A table of density, mean nearest-neighbour distance and formation energy for crystals that contain boron

We calculated the density, mean nearest-neighbour distance and formation energy of 10 crystals that contain boron with PBE, using VASP 6.6.1, and collected the results in the table. Mean atomic masses were taken from the formulas, not from the calculations.

```
crystal,structure,mean atomic mass (u),density (g/cm³),mean nearest-neighbour distance (Å),formation energy (eV/atom)
AlB3SbP3,Amm2,34.3,3.7,2.0842,0.156
Al3GaB2As4P2,Cm,44.5,3.9,2.2149,-0.207
AlB4As5,Imm2,44.5,4.7,2.1297,0.009
Co21Pt2B6,Fm-3m,58.4,9.7,2.1192,-0.159
Fe3CoB4,Pm,33.7,7.1,1.9606,-0.368
LuYIr6BC3,P-6m2,122.0,15.3,2.3457,-0.096
Y2AlBN4,Cm,34.0,4.2,1.7814,-1.048
Fe2BSb,P2_1,61.1,7.3,2.1709,0.191
TiTaB2,R-3m,62.6,8.8,2.2762,-0.525
ScAlB2N4,P3m1,18.7,3.4,1.6763,-0.779
```

In most cases a crystal with a higher mean atomic mass than another also has a larger mean nearest-neighbour distance. Not every pair follows this. For Co21Pt2B6 and Al3GaB2As4P2 the mean atomic mass is 58.4 u and 44.5 u, and the mean nearest-neighbour distance is 2.1192 Å and 2.2149 Å, so Co21Pt2B6 has the higher mean atomic mass but the smaller mean nearest-neighbour distance. Start with the extremes: the mean nearest-neighbour distance is largest for LuYIr6BC3, at 2.3457 Å, and smallest for ScAlB2N4, at 1.6763 Å.